We computed band gaps with PBE+D3 in SIESTA 5.4.2 for 8 crystals of space group P3m1, and the table gives the results. Before these calculations, the crystal structures were relaxed with a different method, PBEsol. Unlike the other columns, the mean atomic mass needs no calculation, since the formula fixes it.

```
crystal	mean atomic mass (u)	band gap (eV)
GaInSb2	107	0.00
GaIn2As3	87	0.00
GaInAs2	84	0.00
GaInP2	62	0.76
GaIn5N6	61	0.00
GaInN2	53	0.33
Al6GaBAs8	53	0.24
InAlN2	42	1.11
```

Look at GaInN2 0.33 eV, GaInP2 0.76 eV, GaInAs2 0.00 eV, GaInSb2 0.00 eV: a single element moves down its group, yet the band gap follows no steady trend. As a rule, crystals with a larger band gap here have a lower mean atomic mass, though not every pair follows it. The tendency does not hold for GaInP2 compared with Al6GaBAs8. Although the band gap of GaInP2 is larger, at 0.76 eV against 0.24 eV, its mean atomic mass of 62 u is higher than the 53 u of Al6GaBAs8. A mean band gap of 0.08 eV holds for the 3 crystals that contain arsenic, while the rest average 0.44 eV. Measured band gaps are usually larger than those from PBE+D3.